Calculated maximum atomic spin moment and work function for films that contain chromium

Let's start with the table. It holds the maximum atomic spin moment and work function of 9 films that contain chromium, all computed with r2SCAN in VASP 6.6.1.

```
crystal         crystal structure    film  max. spin moment of an atom (μB)  work function (eV)
HfTiCrN3(010)                Imm2   4.3 Å                               3.3                2.98
NaCrSe2(11-20)               R-3m   3.7 Å                               3.2                4.27
CrCuS2(11-20)                 R3m   3.5 Å                               3.2                5.08
CsCrS2(11-20)                R-3m   3.7 Å                               3.1                3.09
KCrS2(11-20)                 R-3m   3.6 Å                               3.1                3.46
Nb2CrCN2(010)                Imm2   4.3 Å                               3.0                3.44
CrAg2O2(10-10)              P-3m1   7.6 Å                               2.9                4.66
CrO2(100)                P4_2/mnm   6.6 Å                               2.5                6.64
Sr2CrO4(001)               I4/mmm  12.6 Å                               2.0                3.09
```

If you look for a relation between the work function and the maximum atomic spin moment here, you won't find a clear one. If we split the table, the 3 crystals that contain oxygen average 2.5 μB in maximum atomic spin moment, and the others average 3.1 μB. The maximum atomic spin moment is largest for HfTiCrN3(010) (3.3 μB) and smallest for Sr2CrO4(001) (2.0 μB).